# Table: mean nearest-neighbour distance, elastic constant C44 and Poisson's ratio for crystals that contain nitrogen

The table below lists the mean nearest-neighbour distance, elastic constant C44 and Poisson's ratio of 6 crystals that contain nitrogen, all calculated with MACE-MPA-0 in MACE.

```
crystal    structure  mean nearest-neighbour distance (Å)  C44 (GPa)  Poisson's ratio
Sc5Al2N7        R-3m                                 2.18      136.5           0.2220
Zr5Hf3N8        P3m1                                 2.28      120.8           0.2516
AlIn3As3N       P3m1                                 2.42       22.4           0.3288
ScInN2        P4/nmm                                 2.24      116.0           0.2432
BN         rock salt                                 1.74      622.6           0.2322
La3ScN         Pm-3m                                 2.80       36.5           0.2471
```

On the whole, the mean nearest-neighbour distance and the Poisson's ratio go up together: a larger mean nearest-neighbour distance tends to come with a higher Poisson's ratio. Sc5Al2N7 and BN go the other way. Although the mean nearest-neighbour distance of Sc5Al2N7 (2.18 Å) is larger than that of BN (1.74 Å), the Poisson's ratio of Sc5Al2N7 (0.2220) is lower than that of BN (0.2322). AlIn3As3N comes out with the highest Poisson's ratio, at 0.3288, while Sc5Al2N7 has the lowest Poisson's ratio, at 0.2220. Looking at the 3 crystals that contain scandium, their Poisson's ratio averages 0.2374. The other crystals average 0.2709.